**Crystals that contain antimony: bulk modulus, minimum direct gap and refractive index**

Each row of the table is one of 7 crystals that contain antimony, and the columns give the bulk modulus, minimum direct gap and refractive index. All values come from calculations with PBEsol, run in VASP.

```
crystal    structure  bulk modulus (GPa)  minimum direct gap (eV)  long-wavelength refractive index
NbIn2SbO8         Cm              154.33                      2.0                              2.10
ScSbO4          Cmmm              186.44                      1.5                              2.13
Rb2NbSbO6      Fm-3m              173.55                      2.0                              2.27
Ta2SbAsO8         P1               79.64                      2.5                              2.40
Ca2SbI          R-3m               27.88                      1.4                              2.69
NaLi5Sb2        P3m1               27.48                      1.4                              2.89
B6Sb5As           Cm              110.69                      1.0                              3.35
```

Of all crystals in the table, ScSbO4 has the highest bulk modulus (186.44 GPa) and NaLi5Sb2 the lowest (27.48 GPa). As a general tendency, the refractive index is lower where the bulk modulus is higher. B6Sb5As and Ca2SbI go against this tendency. The bulk modulus of B6Sb5As (110.69 GPa) is higher than that of Ca2SbI (27.88 GPa), yet its refractive index (3.35) is higher than the refractive index of Ca2SbI (2.69). Averaged over the 4 crystals that contain oxygen, the bulk modulus is 148.49 GPa. For the remaining crystals the mean is 55.35 GPa.